This table gives calculated volumes per atom for 9 crystals of two elements. The method is PBEsol+D3, and the program is GPAW 26.7.0. Unlike the other columns, the mean atomic mass comes from the chemical formula, not from the calculations.

```
crystal,structure,volume per atom (Å³),mean atomic mass (u)
MgS,zinc blende,22.1,28.2
MgS,wurtzite,22.1,28.2
CrN,zinc blende,10.2,33.0
CoO,rock salt,9.6,37.5
NbB2,P6/mmm,8.9,38.2
CuO,Cccm,10.6,39.8
Fe2Ge,P6/mmm,12.0,61.4
HfN,NiAs type,11.2,96.2
NbRu,Cmmm,14.9,97.0
```

In this table, the mean atomic mass and the volume per atom show no clear relation.